Calculated band gaps of crystals of space group Cmcm

Using PBEsol as implemented in GPAW, we computed the band gaps of 11 crystals of space group Cmcm. The table below summarizes these values. The calculations start from structures that had already been relaxed with PBE. The mean atomic mass is included for reference and is obtained from the formula alone, not from the calculations.

```
crystal   mean atomic mass (u)  band gap (eV)
Au2PbP2                 132.62            0.0
BaSn                    128.02            0.0
YTlGe                   121.97            0.0
RbCaYTe3                 99.54            1.4
SrBiBrO2                 81.70            3.1
SrBiClO2                 72.81            3.3
TaInO4                   59.96            2.8
NaTaO3                   50.39            3.7
AlF3                     20.99            7.4
LiMgF3                   17.65            6.9
AlH3                      7.50            2.7
```

As a rule, though not without exceptions, a higher mean atomic mass goes along with a smaller band gap in this set. The trend does not hold for SrBiClO2 and AlH3. Although the mean atomic mass of SrBiClO2, 72.81 u, is higher than that of AlH3, 7.50 u, its band gap is larger, at 3.3 eV against 2.7 eV.